Below are the lattice parameter b and lattice parameter a of 7 crystals of space group Pmmm that contain nitrogen. They were calculated, not measured. The method was PBE, and the program was GPAW.

| crystal | b (Å) | a (Å) |
|---|---|---|
| Hf2TiRuN4 | 4.4550 | 3.17 |
| Hf4CN3 | 4.5638 | 3.24 |
| TiCrCN | 3.0335 | 2.98 |
| YAl2N3 | 4.5163 | 3.09 |
| Hf2RuWN4 | 4.4370 | 3.19 |
| YScAlN3 | 4.6512 | 3.18 |
| YSc2N3 | 4.6561 | 3.28 |

The lattice parameter a and the lattice parameter b tend to rise together. This holds for most, though not necessarily all, entries. Hf2RuWN4 does not fit this pattern when set beside YAl2N3. Its lattice parameter a is larger, 3.19 Å against 3.09 Å. Its lattice parameter b is smaller, 4.4370 Å against 4.5163 Å. Sorted by lattice parameter a, the table starts with TiCrCN at 2.98 Å. It ends with YSc2N3 at 3.28 Å.